This table collects the estimated Vickers hardness and maximum zone-centre phonon frequency without LO shift of 8 crystals of space group Cm. Each value was calculated in UPET with PET-OMat-S.

```
crystal      estimated Vickers hardness (GPa)  max. phonon at Γ, no LO shift (cm⁻¹)
GaIn2SbAs2                                3.8                                 229.2
AlIn2SbAs2                                3.9                                 324.3
Al3InSb3As                                3.9                                 332.2
AlGa2In2As5                               4.8                                 335.8
SiGe3Sn2                                  5.1                                 357.1
Ga5InAs2P4                                6.2                                 353.9
Si5Ge7                                    7.7                                 459.7
Si3Ge2SnC2                               10.4                                 745.3
```

Crystals with a higher maximum zone-centre phonon frequency without LO shift tend to have a higher estimated Vickers hardness as well. The trend does not hold for SiGe3Sn2 and Ga5InAs2P4. Although the maximum zone-centre phonon frequency without LO shift of SiGe3Sn2 is higher, at 357.1 cm⁻¹ compared with 353.9 cm⁻¹, its estimated Vickers hardness is lower: 5.1 GPa against 6.2 GPa. A mean maximum zone-centre phonon frequency without LO shift of 315.1 cm⁻¹ is found for the 5 crystals that contain indium, compared with 520.7 cm⁻¹ for the rest.